The table lists the shear modulus, formation energy, Debye temperature and Poisson's ratio of 12 crystals that contain copper, all calculated with PET-OMAD-S in UPET.

| crystal | structure | shear modulus (GPa) | formation energy (eV/atom) | elastic Debye temperature (K) | Poisson's ratio |
|---|---|---|---|---|---|
| Zn2Cu4SiGeS8 | C2 | 34.9 | -0.547 | 362.9 | 0.319 |
| Al2CuAgS4 | I-42m | 25.9 | -0.771 | 326.1 | 0.354 |
| TiCu | R-3m | 29.8 | 0.073 | 295.2 | 0.381 |
| ZnGaCu | Pmmm | 34.0 | -0.013 | 293.1 | 0.330 |
| CuPd3 | Cu3Au type | 48.3 | -0.052 | 286.9 | 0.377 |
| CuAg3 | Cu3Au type | 39.7 | 0.073 | 262.5 | 0.355 |
| ZnCu2PbS4 | Pmn2_1 | 22.3 | -0.381 | 249.0 | 0.353 |
| TaCu | R-3m | 36.7 | 0.259 | 225.2 | 0.406 |
| InCuAg2 | Pmn2_1 | 25.5 | -0.004 | 211.7 | 0.385 |
| CdCu2SnTeSe3 | Aem2 | 18.7 | -0.286 | 202.7 | 0.349 |
| Cu2HgPbSeS3 | Cc | 16.0 | -0.217 | 185.6 | 0.379 |
| ZnCuAgSnTe4 | Aem2 | 14.9 | -0.133 | 170.0 | 0.355 |

Where the formation energy is higher, the Poisson's ratio is usually higher too. Compare ZnGaCu and Al2CuAgS4. Although the formation energy of ZnGaCu is higher (-0.013 eV/atom against -0.771 eV/atom), its Poisson's ratio (0.330) is lower than the 0.354 of Al2CuAgS4. Of all entries, TaCu shows the highest formation energy and Al2CuAgS4 the lowest, with 0.259 eV/atom and -0.771 eV/atom respectively.